**Table of minimum direct gap and mean nearest-neighbour distance for crystals that contain germanium**

This table contains calculated values of minimum direct gap and mean nearest-neighbour distance for 10 crystals that contain germanium. The calculations used PBEsol and were carried out in GPAW 26.7.0. Unlike the other quantities, the mean atomic mass requires no calculation of the crystal. It is fixed by the formula.

```
crystal,structure,minimum direct gap (eV),mean atomic mass (u),mean nearest-neighbour distance (Å)
SiGeO4,P2,4.13,27.5,1.67
HfGe5N8,Pm,1.60,46.7,1.86
TiGeO4,P-42_1m,1.46,30.7,1.91
Zn2GeSnN4,Pc,0.79,47.3,1.94
Si3Ge4Sn,I-42m,0.51,61.7,2.43
Si5Ge6Pb,C2,0.49,65.3,2.42
CsRbGe2I6,P4/mmm,0.31,112.5,3.17
Si7Ge,Pm,0.28,33.7,2.36
Ge2BiSbS5,Cm,0.23,70.7,2.55
Ge3Te2Se,P-3m1,0.19,92.0,2.87
```

The data show a tendency for a higher mean atomic mass to go with a larger mean nearest-neighbour distance. The tendency does not hold for HfGe5N8 compared with TiGeO4. Although the mean atomic mass of HfGe5N8 is higher (46.7 u against 30.7 u), its mean nearest-neighbour distance, 1.86 Å, is smaller than the 1.91 Å of TiGeO4. The largest value of mean nearest-neighbour distance is found for CsRbGe2I6, the smallest for SiGeO4. The two values are 3.17 Å and 1.67 Å.